Below are calculated values of density of states near the Fermi level and work function for 11 films with (100) faces. The calculations used PBE in GPAW 26.7.0. PBEsol was used for the preceding structure relaxation.

| crystal | crystal structure | film | DOS within 0.2 eV of the Fermi level (states/eV per atom) | work function (eV) |
|---|---|---|---|---|
| Pd2Pt3(100) | – | 8 Å, Pd at the surface | 1.71 | 5.2 |
| Co2C(100) | Pnnm | 4.3 Å | 1.59 | 4.8 |
| Fe2TeSe(100) | Pmmn | 7.8 Å | 1.11 | 4.4 |
| TiAl3(100) | I4/mmm | 5.7 Å | 0.87 | 4.4 |
| Pd2W5Si5Ge3(100) | – | 8 Å, Pd at the surface | 0.72 | 4.6 |
| Li4Mg(100) | C2/m | 6.8 Å | 0.57 | 3.1 |
| NiGe(100) | Pnma | 5.3 Å | 0.52 | 4.5 |
| NiPtSiGe(100) | Pmn2_1 | 7.0 Å | 0.47 | 4.7 |
| PdPtSiGe(100) | Pmn2_1 | 7.1 Å | 0.39 | 4.7 |
| PdSi(100) | Pnma | 11.1 Å | 0.37 | 4.8 |
| Pt6Si3GeSn2(100) | – | 7 Å, Sn at the surface | 0.34 | 4.3 |

The work function is largest for Pd2Pt3(100), with 5.2 eV. It is smallest for Li4Mg(100), with 3.1 eV. In this set, the density of states near the Fermi level does not follow the work function in any clear way. The 4 crystals that contain palladium have a mean work function of 4.8 eV. The others have a mean of 4.3 eV.